This table covers 10 films with (100) faces that contain oxygen. For each, the mean nearest-neighbour distance and band gap were computed with PBE. VASP was used.

\begin{tabular}{lrrrr}
\hline
crystal & crystal structure & film & mean nearest-neighbour distance (Å) & band gap (eV) \\
\hline
SiO2(100) & P4\_2/mnm & 8.5 Å & 1.74 & 4.6 \\
MgSiO3(100) & C2/m & 18.9 Å & 1.72 & 4.4 \\
HfO2(100) & – & 10 Å, O at the surface & 2.01 & 4.2 \\
Na4ZrCO6(100) & C2 & 14.0 Å & 1.83 & 2.9 \\
BaLaGaO4(100) & I4mm & 4.0 Å & 2.16 & 2.5 \\
SiGeO4(100) & Cmmm & 9.2 Å & 1.78 & 2.3 \\
ZnO(100) & P4\_2/mnm & 5.6 Å & 1.89 & 1.4 \\
IrO2(100) & – & 11 Å, O at the surface & 1.98 & 0.0 \\
Na2La2Sb2O(100) & Imm2 & 11.7 Å & 2.70 & 0.0 \\
LaCuSbO(100) & P4/nmm & 8.2 Å & 2.41 & 0.0 \\
\hline
\end{tabular}

When the crystals are compared, a larger mean nearest-neighbour distance is usually matched by a smaller band gap. One exception is HfO2(100) compared with SiGeO4(100): HfO2(100) has the larger mean nearest-neighbour distance of the two (2.01 Å against 1.78 Å), yet its band gap is larger (4.2 eV against 2.3 eV). The tendency is likewise broken by BaLaGaO4(100) and ZnO(100). For BaLaGaO4(100), a mean nearest-neighbour distance of 2.16 Å is obtained. For ZnO(100), 1.89 Å is obtained. So BaLaGaO4(100) has the larger mean nearest-neighbour distance. Its band gap of 2.5 eV is still larger than that of ZnO(100) (1.4 eV). HfO2(100) and IrO2(100) have nearly the same mean nearest-neighbour distance: 2.01 Å and 1.98 Å. Their band gap differs clearly, 4.2 eV against 0.0 eV. At the top of the range in mean nearest-neighbour distance stands Na2La2Sb2O(100), with 2.70 Å. At the bottom stands MgSiO3(100), with 1.72 Å.